Computed volume per atom, density of states near the Fermi level and density for a set of crystals of four elements

Calculations with PBEsol in VASP provided the volume per atom, density of states near the Fermi level and density of 11 crystals of four elements, which are presented in the following table. The mean atomic mass requires no calculation of the kind reported here, since it is fixed by the chemical formula.

<table>
<tr><th>crystal</th><th>structure</th><th>volume per atom (Å³)</th><th>mean atomic mass (u)</th><th>DOS within 0.2 eV of the Fermi level (states/eV per atom)</th><th>density (g/cm³)</th></tr>
<tr><td>Y2Ti2S3O3</td><td>P-4m2</td><td>16.58</td><td>42</td><td>0.56</td><td>4.2</td></tr>
<tr><td>InB3P2N2</td><td>P3m1</td><td>11.11</td><td>30</td><td>0.10</td><td>4.4</td></tr>
<tr><td>Sc2CuSnN4</td><td>P-6m2</td><td>13.14</td><td>41</td><td>0.43</td><td>5.2</td></tr>
<tr><td>BaCrTeS</td><td>Pmm2</td><td>27.61</td><td>87</td><td>0.31</td><td>5.2</td></tr>
<tr><td>ZrTi3NbN5</td><td>I4mm</td><td>10.15</td><td>40</td><td>0.37</td><td>6.5</td></tr>
<tr><td>Zr2V2SiGe</td><td>P4mm</td><td>16.20</td><td>64</td><td>0.48</td><td>6.6</td></tr>
<tr><td>TiTaAl3Co3</td><td>P-4m2</td><td>13.20</td><td>61</td><td>1.07</td><td>7.6</td></tr>
<tr><td>ZrHfNi4Si4</td><td>Cmmm</td><td>13.32</td><td>62</td><td>0.53</td><td>7.7</td></tr>
<tr><td>TiAl2RuW</td><td>I4mm</td><td>14.60</td><td>77</td><td>0.73</td><td>8.8</td></tr>
<tr><td>CuAgPdSn</td><td>Pmn2_1</td><td>15.87</td><td>99</td><td>0.36</td><td>10.4</td></tr>
<tr><td>Al4CuPt2Ir</td><td>Cmmm</td><td>13.76</td><td>94</td><td>0.36</td><td>11.4</td></tr>
</table>

BaCrTeS shows the largest volume per atom in the set, 27.61 Å³, while the smallest volume per atom, 10.15 Å³, is found for ZrTi3NbN5. A positive relation between mean atomic mass and volume per atom is apparent. Crystals whose mean atomic mass is higher generally have a larger volume per atom, though not in every case.

One departure from the trend concerns Al4CuPt2Ir and Y2Ti2S3O3. With 94 u against 42 u, Al4CuPt2Ir has the higher mean atomic mass, but its volume per atom (13.76 Å³) is smaller than that of Y2Ti2S3O3 (16.58 Å³). Averaged over the 3 crystals that contain nitrogen, the volume per atom is 11.47 Å³. The remaining crystals average 16.39 Å³.